**Crystals of space group P3m1 compared by density, effective hole mass and mean nearest-neighbour distance**

The table lists density, effective hole mass and mean nearest-neighbour distance for 11 crystals of space group P3m1, calculated at the PBE+D3(BJ) level with GPAW. Mean atomic masses are taken from the formulas rather than computed.

| crystal | density (g/cm³) | mean atomic mass (u) | hole mass (mₑ) | mean nearest-neighbour distance (Å) |
|---|---|---|---|---|
| Ga2SeS | 4.5 | 62.62 | 0.31 | 2.418 |
| Ga3InSeS3 | 4.4 | 62.39 | 0.34 | 2.432 |
| Al3Ga5Se6S2 | 4.2 | 60.47 | 0.37 | 2.437 |
| WMoTeS3 | 7.4 | 83.93 | 0.85 | 2.460 |
| WMo3Se5S3 | 7.1 | 80.23 | 0.98 | 2.466 |
| Al8Te3Se3S2 | 3.6 | 56.23 | 0.32 | 2.496 |
| WMoTe2S2 | 8.2 | 99.85 | 0.86 | 2.517 |
| GeSnSeS3 | 4.7 | 61.08 | 0.63 | 2.532 |
| W3MoTe2Se6 | 9.2 | 114.71 | 0.97 | 2.566 |
| Sn4TeSe4S3 | 5.6 | 84.54 | 0.60 | 2.673 |
| HgPb2I6 | 6.4 | 152.93 | 1.00 | 3.173 |

Where the density is higher, the effective hole mass is usually larger too. Compared with HgPb2I6, WMoTe2S2 has a higher density, 8.2 g/cm³ against 6.4 g/cm³, but a smaller effective hole mass, 0.86 mₑ against 1.00 mₑ. Likewise, the higher density of Ga2SeS relative to Al3Ga5Se6S2 (4.5 g/cm³ vs. 4.2 g/cm³) coincides with a smaller effective hole mass (0.31 mₑ vs. 0.37 mₑ). The effective hole mass ranges from 0.31 mₑ for Ga2SeS to 1.00 mₑ for HgPb2I6. A mean effective hole mass of 0.34 mₑ holds for the 3 crystals that contain gallium, compared with 0.78 mₑ for the others.